# Calculated density of states near the Fermi level and defect formation energy for point defects in crystals that contain aluminium

For 6 point defects in crystals that contain aluminium, density of states near the Fermi level and defect formation energy were computed at the PBEsol level with VASP, as listed below.

| crystal | crystal structure | defect | DOS within 0.4 eV of the Fermi level (states/eV per atom) | defect formation energy (eV) |
|---|---|---|---|---|
| Al3NiPt | Cm | N interstitial, −0.5% biaxial strain in the (11-20) plane, cell of 31 atoms | 0.252 | 0.20 |
| Al4CuAu | Cccm | Au vacancy, cell of 35 atoms | 0.367 | 1.57 |
| NbAlCo2 | Heusler | Nb vacancy, cell of 31 atoms | 0.624 | 2.82 |
| Ca2Al7Cu | P4mm | Ca vacancy (next to 12 Al and 4 Cu), cell of 39 atoms | 0.304 | 3.08 |
| La3Al11 | Immm | La vacancy (site 2 of 2), cell of 27 atoms | 0.369 | 3.45 |
| VAlHN2 | P-6m2 | V vacancy, +2% biaxial strain in the (0001) plane, cell of 34 atoms | 0.224 | 6.18 |

Knowing the defect formation energy of an entry says little about its density of states near the Fermi level in this table. Energies are given for neutral defects, with atoms exchanged with the pure elements.